Calculated density and volume per atom of crystals of two elements

Calculations with revPBE+D3(BJ) in VASP gave density and volume per atom for 9 crystals of two elements. The results are listed below. The mean atomic mass comes from the formula, not from the calculations.

```json
[
  {"crystal": "GaSe (P6_3/mmc)", "density (g/cm³)": 5.1, "volume per atom (Å³)": 24.01, "mean atomic mass (u)": 74.3},
  {"crystal": "SiC (zinc blende)", "density (g/cm³)": 3.3, "volume per atom (Å³)": 10.15, "mean atomic mass (u)": 20.0},
  {"crystal": "MoSi2 (P6_222)", "density (g/cm³)": 6.6, "volume per atom (Å³)": 12.79, "mean atomic mass (u)": 50.7},
  {"crystal": "PbS (Cmcm)", "density (g/cm³)": 7.9, "volume per atom (Å³)": 25.10, "mean atomic mass (u)": 119.6},
  {"crystal": "MoSe2 (P6_3/mmc)", "density (g/cm³)": 7.4, "volume per atom (Å³)": 18.96, "mean atomic mass (u)": 84.6},
  {"crystal": "MoS2 (P6_3/mmc)", "density (g/cm³)": 5.4, "volume per atom (Å³)": 16.52, "mean atomic mass (u)": 53.4},
  {"crystal": "AuW (zinc blende)", "density (g/cm³)": 13.3, "volume per atom (Å³)": 23.70, "mean atomic mass (u)": 190.4},
  {"crystal": "NbTe (WC type)", "density (g/cm³)": 9.0, "volume per atom (Å³)": 20.36, "mean atomic mass (u)": 110.3},
  {"crystal": "FeNi3 (Cu3Au type)", "density (g/cm³)": 9.0, "volume per atom (Å³)": 10.67, "mean atomic mass (u)": 58.0}
]
```

The volume per atom is largest for PbS (25.10 Å³) and smallest for SiC (10.15 Å³). A larger volume per atom mostly goes with a higher mean atomic mass. GaSe does not follow this. Its volume per atom is larger than that of NbTe, 24.01 Å³ against 20.36 Å³. Yet its mean atomic mass is lower: 74.3 u against 110.3 u. For GaSe and AuW, the volume per atom is close: 24.01 Å³ and 23.70 Å³. The mean atomic mass, however, is 74.3 u for GaSe and 190.4 u for AuW.